For 10 point defects in crystals that contain molybdenum, the maximum atomic spin moment and change in volume per atom below were calculated with PBEsol using the unnamed code.

<table>
<tr><th>crystal</th><th>crystal structure</th><th>defect</th><th>max. spin moment of an atom (μB)</th><th>change in volume (%)</th></tr>
<tr><td>Co3Mo</td><td>P6_3/mmc</td><td>25% W</td><td>0.32</td><td>0.2</td></tr>
<tr><td>MgMoO4</td><td>C2/m</td><td>Ag-doped, cell of 24 atoms</td><td>0.44</td><td>3.3</td></tr>
<tr><td>MoO3</td><td>P2_1/c</td><td>Si-doped, cell of 32 atoms</td><td>0.66</td><td>-5.9</td></tr>
<tr><td>TiAl4Mo</td><td>C2/m</td><td>Cr-doped, cell of 24 atoms</td><td>1.03</td><td>-0.9</td></tr>
<tr><td>W7Mo</td><td>P-4m2</td><td>7.14% Mn</td><td>1.21</td><td>-2.1</td></tr>
<tr><td>WMoSi4</td><td>C2/m</td><td>16.7% Fe</td><td>1.26</td><td>-0.8</td></tr>
<tr><td>NiMoO4</td><td>P2/c</td><td>Al-doped, cell of 24 atoms</td><td>1.34</td><td>-1.1</td></tr>
<tr><td>MoO2</td><td>fluorite</td><td>F-doped, cell of 48 atoms</td><td>1.35</td><td>0.3</td></tr>
<tr><td>TaW5Mo2</td><td>Pm</td><td>Fe-doped, cell of 32 atoms</td><td>2.16</td><td>-0.7</td></tr>
<tr><td>MoP</td><td>WC type</td><td>Gd-doped, cell of 36 atoms</td><td>6.89</td><td>2.4</td></tr>
</table>

The change in volume per atom shows no clear dependence on the maximum atomic spin moment in these data. Of these crystals, Ag-doped MgMoO4 has the largest change in volume per atom, at 3.3 %, and Si-doped MoO3 the smallest change in volume per atom, at -5.9 %.